Using PBEsol in the unnamed plane-wave code, we calculated the shear modulus and bulk modulus of 12 crystals that contain zirconium, and the results are collected in the table below.

<table>
<tr><th>crystal</th><th>shear modulus (GPa)</th><th>bulk modulus (GPa)</th></tr>
<tr><td>ZrHfMo4N6 (P312)</td><td>215</td><td>332</td></tr>
<tr><td>ZrV3N4 (Pm-3m)</td><td>173</td><td>308</td></tr>
<tr><td>Zr2HfTiN4 (I-4m2)</td><td>168</td><td>276</td></tr>
<tr><td>Zr2TiN3 (P-3m1)</td><td>168</td><td>273</td></tr>
<tr><td>Zr3HfN4 (C2/m)</td><td>157</td><td>273</td></tr>
<tr><td>ZrGeO4 (Cmmm)</td><td>108</td><td>218</td></tr>
<tr><td>ZrGeO4 (Pmn2_1)</td><td>106</td><td>216</td></tr>
<tr><td>ZrAu7Pt (Imm2)</td><td>22</td><td>174</td></tr>
<tr><td>ZrTiWSi6 (P2)</td><td>134</td><td>172</td></tr>
<tr><td>ZrMoSi2 (R-3m)</td><td>43</td><td>150</td></tr>
<tr><td>Li2ZrWO6 (P4/m)</td><td>85</td><td>142</td></tr>
<tr><td>ZrTiGe2 (P-6m2)</td><td>50</td><td>121</td></tr>
</table>

On the whole, crystals with a higher bulk modulus also have a higher shear modulus, though the rule is not strict. The comparison of ZrAu7Pt with Li2ZrWO6 goes against the trend. With 174 GPa to 142 GPa, ZrAu7Pt has the higher bulk modulus, but with 22 GPa to 85 GPa, its shear modulus is the lower of the two. If the table is split in two, the 5 crystals that contain nitrogen average 292 GPa in bulk modulus, while the remaining ones average 170 GPa.